A comparison of maximum atomic spin moment and gap between filled and empty levels in phosphorus-doped crystals

For this report, 15 phosphorus-doped crystals were studied. Their maximum atomic spin moment and gap between filled and empty levels, as calculated with PBE in GPAW, are shown in the table.

| crystal | crystal structure | defect | max. spin moment of an atom (μB) | gap between filled and empty levels (eV) |
|---|---|---|---|---|
| Sr2SeS | P4/mmm | P-doped, cell of 32 atoms | 0.22 | 0.0 |
| Bi2SeO2 | I4/mmm | P-doped, cell of 25 atoms | 0.19 | 0.0 |
| Rb2PdC2 | P-3m1 | P-doped, −0.75% biaxial strain in the (0001) plane, cell of 30 atoms | 0.08 | 0.0 |
| BaMgSe2 | R-3m | P-doped, cell of 28 atoms | 0.23 | 0.0 |
| ZnCdO2 | R3m | P-doped, cell of 28 atoms | 0.22 | 0.0 |
| MgZn3O4 | Pmm2 | P-doped, cell of 32 atoms | 0.24 | 0.1 |
| CsLaS2 | R-3m | P-doped, cell of 28 atoms | 0.25 | 0.1 |
| Ca2CdHgS4 | P3m1 | P-doped, cell of 32 atoms | 0.27 | 0.1 |
| HfSnS4 | Imma | P-doped, cell of 24 atoms | 0.26 | 0.3 |
| Mg2Se3C2O3 | C2 | P-doped, cell of 30 atoms | 0.21 | 0.3 |
| SiO2 | P4_2/mnm | P-doped, −3.6% biaxial strain in the (001) plane, cell of 24 atoms | 0.33 | 0.5 |
| ScTa2AlO8 | Imm2 | P-doped, cell of 36 atoms | 0.25 | 0.6 |
| SnSiO4 | Cmmm | P-doped, cell of 24 atoms | 0.29 | 0.6 |
| S | P3_221 | P-doped, cell of 27 atoms | 0.26 | 0.8 |
| ZrHfTi2O8 | Pm | P-doped, cell of 24 atoms | 0.29 | 1.0 |

Of the crystals in the table, P-doped SiO2 has the largest maximum atomic spin moment, at 0.33 μB, and P-doped Rb2PdC2 has the smallest maximum atomic spin moment, at 0.08 μB. Crystals with a larger gap between filled and empty levels mostly have a larger maximum atomic spin moment as well, although this is a tendency and not a strict rule. P-doped ScTa2AlO8 departs from this tendency: its gap between filled and empty levels is larger than that of P-doped Ca2CdHgS4 (0.6 eV against 0.1 eV), yet its maximum atomic spin moment is smaller (0.25 μB against 0.27 μB).